### Worked example: formation energy, density and maximum zone-centre phonon frequency without LO shift of crystals that contain oxygen

In this exercise we work with 11 crystals that contain oxygen, whose formation energy, density and maximum zone-centre phonon frequency without LO shift were computed at the LAK level in VASP 6.6.1. Only the mean atomic mass was obtained without calculation, simply from the formula.

```
crystal          structure  formation energy (eV/atom)  density (g/cm³)  max. phonon at Γ, no LO shift (cm⁻¹)  mean atomic mass (u)
PbZrO3    cubic perovskite                       -2.81             7.80                                   524                 69.28
LuScO3                P3m1                       -3.77             7.25                                   561                 53.58
ScInO3                P3m1                       -2.81             5.69                                   567                 41.55
HfO2              P4_2/nmc                       -3.90            10.36                                   675                 70.16
LaYAl2O6               R32                       -3.63             5.83                                   762                 37.78
YNbO4                 Cmmm                       -3.40             5.02                                   784                 40.97
BeTeO4                 I-4                       -1.58             3.73                                   848                 33.43
BeSeO4                 I-4                       -1.48             3.27                                   893                 25.33
SiO2                rutile                       -2.84             4.24                                   957                 20.03
ZrSiO4               F-43m                       -3.27             2.16                                  1074                 30.55
TiSiO4               F-43m                       -3.14             1.87                                  1099                 23.32
```

Maximum zone-centre phonon frequency without LO shift and density tend to move in opposite directions here, a higher maximum zone-centre phonon frequency without LO shift mostly coming with a lower density. Against the tendency, HfO2 combines a higher maximum zone-centre phonon frequency without LO shift than LuScO3 (675 cm⁻¹ against 561 cm⁻¹) with a density that is higher (10.36 g/cm³ against 7.25 g/cm³). The maximum zone-centre phonon frequency without LO shift ranges from 524 cm⁻¹ for PbZrO3 up to 1099 cm⁻¹ for TiSiO4. Among the crystals, 3 contain silicon. Their mean maximum zone-centre phonon frequency without LO shift is 1043 cm⁻¹, while that of the others is 702 cm⁻¹.